### Calculated maximum zone-centre phonon frequency without LO shift and volume per atom of crystals of space group Pmmm

Values: maximum zone-centre phonon frequency without LO shift and volume per atom of 10 crystals of space group Pmmm, obtained from SevenNet-0 calculations run in SevenNet 0.13.0.

| crystal | max. phonon at Γ, no LO shift (cm⁻¹) | volume per atom (Å³) |
|---|---|---|
| NaZnHF2 | 1854.53 | 11.44 |
| NaZnHBr2 | 1665.46 | 20.37 |
| NaZnHCl2 | 1796.57 | 17.75 |
| TaNb3O8 | 608.84 | 12.18 |
| NaZnHI2 | 1314.81 | 24.74 |
| SrCuSO | 382.49 | 17.68 |
| BaSrZrNbO6 | 644.57 | 14.54 |
| Ni3Pd | 267.41 | 12.05 |
| Co2PdPt | 179.76 | 13.48 |
| NbVIr2O8 | 694.51 | 11.26 |

Of all entries, NaZnHF2 has the highest maximum zone-centre phonon frequency without LO shift, at 1854.53 cm⁻¹, while Co2PdPt has the lowest, at 179.76 cm⁻¹. The maximum zone-centre phonon frequency without LO shift does not follow the volume per atom in any clear way here.